# Distance to the site's neighbours and change in volume per atom of point defects in crystals that contain germanium

For 17 point defects in crystals that contain germanium I calculated the distance to the site's neighbours and change in volume per atom with MACE-MPA-0, using MACE 0.3.16. The results are in the table.

| crystal | crystal structure | defect | mean distance to neighbours (Å) | change in volume (%) |
|---|---|---|---|---|
| SiGeO4 | I4_1md | Sb-doped, cell of 36 atoms | 1.986 | 3.453 |
| GeSn2C | R3m | 14.3% P | 2.544 | -0.819 |
| Ge3C | Cm | 5.56% Al | 1.968 | -0.378 |
| Si2GeSn2 | Imm2 | 12.5% As | 2.532 | 0.584 |
| SiGeSn2 | P3m1 | 25% Ga | 2.618 | 1.014 |
| Si4Ge3C | P-43m | P-doped, cell of 64 atoms | 2.354 | -0.534 |
| GeO2 | P4_2/mnm | Bi-doped, cell of 24 atoms | 2.118 | 7.176 |
| Ru4Si3Ge | R3 | 6.25% Mn | 2.700 | -0.646 |
| ZnCu2GeTe4 | I-42m | Cd-doped, cell of 32 atoms | 2.832 | 2.654 |
| Si5Ge | I-4m2 | Mg-doped, cell of 30 atoms | 2.540 | 2.160 |
| SnGeSiC | R3m | Sb-doped, cell of 28 atoms | 2.306 | 0.092 |
| Al4GeO8 | C2/m | 25% Zn | 1.931 | 3.940 |
| Ge3N4 | P6_3/m | Li-doped, cell of 42 atoms | 1.970 | 1.895 |
| SiGe2Sn | Pm | 16.7% Sb | 2.785 | 3.913 |
| GeSn3O8 | Immm | In-doped, cell of 24 atoms | 2.142 | 0.644 |
| Mg4SiGeO8 | Ima2 | Ag-doped, cell of 28 atoms | 2.278 | 3.376 |
| SiGe2 | C2/m | 25% Al | 2.480 | 2.332 |

There was no clear trend between the distance to the site's neighbours and the change in volume per atom in this set. Similar distance to the site's neighbours did not mean similar change in volume per atom here: Sb-doped SiGeO4 and Ge3C with 5.56% Al had 1.986 Å and 1.968 Å, but 3.453 % and -0.378 %. Cd-doped ZnCu2GeTe4 had the largest distance to the site's neighbours in the table (2.832 Å), and Al4GeO8 with 25% Zn had the smallest distance to the site's neighbours (1.931 Å).